Crystals that contain zinc: mean nearest-neighbour distance and effective electron mass

The table below lists mean nearest-neighbour distance and effective electron mass for 13 crystals that contain zinc. All values were calculated at the revTPSS level with VASP.

| crystal | mean nearest-neighbour distance (Å) | electron mass (mₑ) |
|---|---|---|
| Sr2ZnTeO6 (Fm-3m) | 2.12 | 0.23 |
| Zn3TeSeS (Imm2) | 2.43 | 0.13 |
| CaZn2P2 (P-3m1) | 2.52 | 0.32 |
| CaZn2As2 (P-3m1) | 2.61 | 0.19 |
| ZnCdTe2 (P-4m2) | 2.70 | 0.09 |
| MgZn2O3 (R3) | 1.98 | 0.21 |
| Zn2Hg2SnS5 (Imm2) | 2.44 | 0.33 |
| Mg2ZnO3 (P-3m1) | 2.11 | 0.29 |
| BaSrZnTeO6 (F-43m) | 2.14 | 0.21 |
| ZnCdSnO3 (Pmm2) | 2.03 | 0.39 |
| Zn4Te3Se (P-43m) | 2.54 | 0.10 |
| ZnCdTe2 (R3m) | 2.70 | 0.09 |
| MgZnSe2 (P3m1) | 2.48 | 0.14 |

Crystals with a larger effective electron mass tend to have a smaller mean nearest-neighbour distance, though not in every case. A counterexample is Zn2Hg2SnS5 against MgZn2O3: its effective electron mass is larger (0.33 mₑ against 0.21 mₑ), but its mean nearest-neighbour distance of 2.44 Å is larger than the 1.98 Å of MgZn2O3. One more exception is given by CaZn2P2 and BaSrZnTeO6. Although the effective electron mass of CaZn2P2 is larger (0.32 mₑ compared with 0.21 mₑ), the mean nearest-neighbour distance of CaZn2P2 is larger (2.52 Å compared with 2.14 Å).